The density of states near the Fermi level and mean nearest-neighbour distance of 9 crystals that contain strontium are tabulated below. I obtained them from calculations with r2SCAN, carried out in the unnamed code. These calculations do not show whether all of these crystals can be made. Some of them exist only on paper.

| crystal | structure | DOS within 0.2 eV of the Fermi level (states/eV per atom) | mean nearest-neighbour distance (Å) |
|---|---|---|---|
| SrNi2O3 | Cmmm | 0.422 | 1.981 |
| SrLuFe2O5 | P4/mmm | 0.226 | 2.086 |
| Sr2CrO4 | I4/mmm | 0.381 | 2.087 |
| SrLaZr2O6 | I-42m | 0.367 | 2.202 |
| SrNb2C2 | P2/m | 0.461 | 2.217 |
| SrNiS2O | Cmcm | 0.451 | 2.222 |
| Sr2Ti2Bi2OF2 | I4/mmm | 0.398 | 2.442 |
| SrMg2ZnIn | I4mm | 0.594 | 2.903 |
| SrPt2 | cubic Laves | 0.621 | 2.924 |

No crystal in the table exceeds SrPt2 in density of states near the Fermi level (0.621 states/eV per atom), and none falls below SrLuFe2O5 (0.226 states/eV per atom). I see a tendency for the mean nearest-neighbour distance to follow the density of states near the Fermi level: where the density of states near the Fermi level is higher, the mean nearest-neighbour distance is mostly larger too. An example against the trend: SrNi2O3 has a higher density of states near the Fermi level than SrLaZr2O6, 0.422 states/eV per atom compared with 0.367 states/eV per atom, and still a smaller mean nearest-neighbour distance, 1.981 Å compared with 2.202 Å. I split the table into the 6 crystals that contain oxygen and the remainder. The mean density of states near the Fermi level is 0.374 states/eV per atom in the first group and 0.559 states/eV per atom in the second.